## Table of maximum zone-centre phonon frequency without LO shift and volume per atom for crystals of space group Amm2

Calculations with PET-OMAD-S, carried out in UPET, yielded the maximum zone-centre phonon frequency without LO shift and volume per atom of the 13 crystals of space group Amm2 shown in the table. The mean atomic mass listed in the table is obtained from the formula alone.

```
crystal     mean atomic mass (u)  max. phonon at Γ, no LO shift (cm⁻¹)  volume per atom (Å³)
Si5C3                         22                                828.87                 12.34
Al3B3SbN5                     25                               1304.32                 13.01
YSc3In2N6                     45                                589.20                 12.21
Nb3B2C                        52                               1044.80                 11.91
Ta3VO10                       54                               1009.21                 16.31
MoPbO5                        55                                883.57                 15.16
TaVSi4                        57                                446.24                 13.65
YTaPb2O6                      78                                766.87                 15.32
Ca2InSb                       79                                174.00                 29.16
TaNbSi2                       83                                414.90                 15.67
Ag4SiGeSb4                   102                                349.85                 23.12
Nb3Zn4W3                     109                                338.24                 15.15
In2Cu3Au3                    126                                180.69                 16.08
```

A general tendency is observed for the volume per atom and the mean atomic mass to rise together. An exception is formed by Ta3VO10 and Nb3Zn4W3: Ta3VO10 has the larger volume per atom (16.31 Å³ against 15.15 Å³), yet its mean atomic mass is lower (54 u against 109 u). A further exception is formed by Ca2InSb and In2Cu3Au3: Ca2InSb has the larger volume per atom of the two (29.16 Å³ against 16.08 Å³), yet its mean atomic mass is lower than that of In2Cu3Au3 (79 u against 126 u). With 29.16 Å³, the volume per atom of Ca2InSb is the largest in the table. That of Nb3B2C, 11.91 Å³, is the smallest. For the 3 crystals that contain antimony, the mean volume per atom amounts to 21.76 Å³. For all others it is 14.38 Å³.